# Volume per atom, effective electron mass and band gap for crystals that contain hydrogen

Calculated values of volume per atom, effective electron mass and band gap follow for 10 crystals that contain hydrogen. Method: HSE06+D3. Program: VASP. Unlike the other columns, mean atomic mass follows from the formula alone.

<table>
<tr><th>crystal</th><th>structure</th><th>volume per atom (Å³)</th><th>electron mass (mₑ)</th><th>band gap (eV)</th><th>mean atomic mass (u)</th></tr>
<tr><td>H4CSN2</td><td>Pnma</td><td>10.89</td><td>1.341</td><td>4.609</td><td>9.51</td></tr>
<tr><td>PH2C8SF3</td><td>P-1</td><td>12.80</td><td>3.290</td><td>2.258</td><td>14.54</td></tr>
<tr><td>SnH22C16Br6N2F2</td><td>P-1</td><td>12.61</td><td>2.334</td><td>3.351</td><td>17.93</td></tr>
<tr><td>H5C5SN3</td><td>P-1</td><td>10.86</td><td>2.032</td><td>3.091</td><td>9.94</td></tr>
<tr><td>PH2C8OF3</td><td>P-1</td><td>12.22</td><td>3.359</td><td>2.189</td><td>13.47</td></tr>
<tr><td>H5C5N3O</td><td>P-1</td><td>9.55</td><td>2.011</td><td>3.778</td><td>8.79</td></tr>
<tr><td>TeH2C10O2F4</td><td>P-1</td><td>12.80</td><td>1.124</td><td>3.658</td><td>18.83</td></tr>
<tr><td>GeH3F</td><td>P2_1/c</td><td>13.70</td><td>0.588</td><td>7.077</td><td>18.93</td></tr>
<tr><td>H2C5S2N2</td><td>P2_1/c</td><td>13.45</td><td>3.832</td><td>2.506</td><td>14.02</td></tr>
<tr><td>SnH9C3I</td><td>P2_1/m</td><td>14.18</td><td>0.887</td><td>5.111</td><td>20.77</td></tr>
</table>

The smallest band gap is that of PH2C8OF3, 2.189 eV. The largest is that of GeH3F, 7.077 eV. As a rule, though with exceptions, a crystal with a larger effective electron mass here has a smaller band gap. H4CSN2 goes against this. Its effective electron mass is larger than that of TeH2C10O2F4 (1.341 mₑ against 1.124 mₑ), yet its band gap is larger (4.609 eV against 3.658 eV).